Table: maximum shift of a host atom, density of states near the Fermi level and defect formation energy of tungsten interstitials

The following table covers 6 tungsten interstitials. It shows their calculated maximum shift of a host atom, density of states near the Fermi level and defect formation energy, obtained with PBEsol in VASP.

```
crystal    crystal structure                            defect  max. shift of a host atom (Å)  DOS within 0.4 eV of the Fermi level (states/eV per atom)  defect formation energy (eV)
WSi4C5                   R3m  W interstitial, cell of 41 atoms                           0.27                                                      0.168                           4.4
WP                   WC type  W interstitial, cell of 37 atoms                           0.37                                                      0.436                           8.7
W                        bcc  W interstitial, cell of 33 atoms                           0.54                                                      0.555                          12.9
W2C                    P-31m  W interstitial, cell of 28 atoms                           1.53                                                      0.457                           6.8
Hf3Al2WC2               P3m1  W interstitial, cell of 33 atoms                           1.80                                                      0.419                           2.2
WMoC                    P3m1  W interstitial, cell of 28 atoms                           2.18                                                      0.489                           6.9
```

For the defect formation energy, the two ends of the range are the W interstitial in W and the W interstitial in Hf3Al2WC2. The W interstitial in W sits at the top with 12.9 eV, and the W interstitial in Hf3Al2WC2 sits at the bottom with 2.2 eV. On the whole, a higher density of states near the Fermi level goes with a higher defect formation energy in this table. A few crystals may not follow this. The W interstitial in W2C and the W interstitial in WP go against this tendency. The W interstitial in W2C has the higher density of states near the Fermi level of the two (0.457 states/eV per atom and 0.436 states/eV per atom), but its defect formation energy of 6.8 eV is lower than that of the W interstitial in WP, which is 8.7 eV.

The defects are neutral. Their energies are for atoms exchanged with the pure elements.